### Crystals that contain barium: band gaps

For 8 crystals that contain barium, the table gives the band gaps. These are calculated values, obtained with PBEsol in the unnamed code. Unlike the other columns, the mean atomic mass needs no calculation of this kind, since the formula alone fixes it.

| crystal | structure | band gap (eV) | mean atomic mass (u) |
|---|---|---|---|
| Ba2TiO4 | P4/mmm | 2.0 | 55 |
| BaTe | I4mm | 1.5 | 132 |
| BaC2 | R-3m | 1.2 | 54 |
| BaCu2S2 | Pnma | 1.0 | 66 |
| BaRu3 | Cu3Au type | 0.0 | 110 |
| BaSi3 | P4mm | 0.0 | 55 |
| BaAl4 | I4/mmm | 0.0 | 49 |
| BaNi2As2 | I4/mmm | 0.0 | 81 |

We find no clear connection between the band gap and the mean atomic mass of these crystals.